## Survey of Debye temperature, effective hole mass, density and elastic constant C11 across crystals that contain boron

This table reports calculated Debye temperature, effective hole mass, density and elastic constant C11 for 8 crystals that contain boron. All values come from LDA calculations performed in GPAW 26.7.0.

| crystal | elastic Debye temperature (K) | hole mass (mₑ) | density (g/cm³) | C11 (GPa) |
|---|---|---|---|---|
| BP (wurtzite) | 1081 | 0.371 | 3.06 | 428.1 |
| AlBP2 (R3m) | 698 | 0.349 | 2.67 | 205.7 |
| BAs (zinc blende) | 691 | 0.235 | 5.35 | 290.5 |
| InB3P4 (I-42m) | 676 | 0.253 | 4.02 | 237.0 |
| AlGaBAs3 (P3m1) | 407 | 0.154 | 4.77 | 154.0 |
| CuBTe2 (I-42d) | 328 | 0.215 | 6.71 | 134.5 |
| BPSe4 (I-4) | 255 | 0.348 | 4.62 | 65.8 |
| LuBSe3 (R-3c) | 241 | 0.427 | 6.14 | 120.7 |

On the whole, a higher Debye temperature is accompanied by a higher elastic constant C11. One departure from the trend concerns AlBP2 and BAs. With 698 K against 691 K, AlBP2 has the higher Debye temperature, but its elastic constant C11 (205.7 GPa) is lower than that of BAs (290.5 GPa).